Computed densities of states near the Fermi level for crystals that contain palladium

For 15 crystals that contain palladium, densities of states near the Fermi level were calculated with PBE, using VASP 6.6.1. The results are tabulated below. The crystal structures used here had been relaxed with PBEsol. Atomic masses were taken from the formulas. They are not calculation output.

```
crystal     structure  DOS within 0.2 eV of the Fermi level (states/eV per atom)  mean atomic mass (u)
PdIr            P-3m1                                                       1.57                 149.3
TiPdSi2        Pmc2_1                                                       0.43                  52.6
NiPdSi2        Pmc2_1                                                       0.25                  55.3
MnFe2Pd3         Pmmm                                                       0.60                  81.0
NiPd2PtGe2      P-6m2                                                       0.51                 102.0
NbPdSi2          Pmma                                                       0.43                  63.9
Zn2PdPt          Cmcm                                                       0.19                 108.1
FePd             R-3m                                                       0.83                  81.1
Ca2Pd2Ge         Fdd2                                                       0.32                  73.1
Ag5PdSn2           Pm                                                       0.30                 110.4
Y2InPdSn4      P4/mmm                                                       0.48                 109.2
BaPd2As2       P4/mmm                                                       0.41                 100.0
Ti2Pd3           Cmcm                                                       0.81                  83.0
Sc2V2CuPd      P4/mmm                                                       0.84                  60.3
Y2CdPdSn4      P4/mmm                                                       0.45                 108.9
```

Density of states near the Fermi level and mean atomic mass show no clear relation in this table. The highest density of states near the Fermi level in the table belongs to PdIr (1.57 states/eV per atom), the lowest to Zn2PdPt (0.19 states/eV per atom).